Density of states near the Fermi level and Fermi velocity for crystals of two elements

The table below lists the density of states near the Fermi level and Fermi velocity of 13 crystals of two elements, calculated with r2SCAN in Quantum ESPRESSO 7.5. All calculations use structures relaxed beforehand with PBEsol. The column of mean atomic mass derives from the chemical formula rather than from the calculations.

| crystal | DOS within 0.2 eV of the Fermi level (states/eV per atom) | mean Fermi velocity (×10⁵ m/s) | mean atomic mass (u) |
|---|---|---|---|
| Ni2Pt (P-3m1) | 1.3 | 3.234 | 104 |
| WN (zinc blende) | 0.9 | 4.684 | 99 |
| TaC (P6_3/mmc) | 0.4 | 6.505 | 96 |
| Cu3Ir (Pmm2) | 0.7 | 4.016 | 96 |
| CoRh (WC type) | 0.7 | 4.905 | 81 |
| CoRu (CsCl type) | 0.7 | 4.770 | 80 |
| ZnNi (CsCl type) | 0.5 | 5.220 | 62 |
| CoCu (R-3m) | 0.5 | 5.237 | 61 |
| MnCo2 (CdI2 type) | 1.5 | 2.941 | 58 |
| V2Ni (antifluorite) | 1.7 | 2.502 | 54 |
| Ti3Zn (Pmm2) | 0.9 | 1.597 | 52 |
| TiP2 (P6/mmm) | 0.7 | 5.611 | 37 |
| BeNi (CsCl type) | 0.5 | 4.510 | 34 |

Among these crystals, the highest Fermi velocity belongs to TaC, at 6.505 ×10⁵ m/s, and the lowest to Ti3Zn, at 1.597 ×10⁵ m/s. Across the table, density of states near the Fermi level and Fermi velocity tend to move in opposite directions: where the density of states near the Fermi level is higher, the Fermi velocity is mostly lower. For TiP2 and BeNi, the tendency is reversed. Although TiP2 has the higher density of states near the Fermi level (0.7 states/eV per atom against 0.5 states/eV per atom), its Fermi velocity of 5.611 ×10⁵ m/s is higher than that of BeNi, 4.510 ×10⁵ m/s.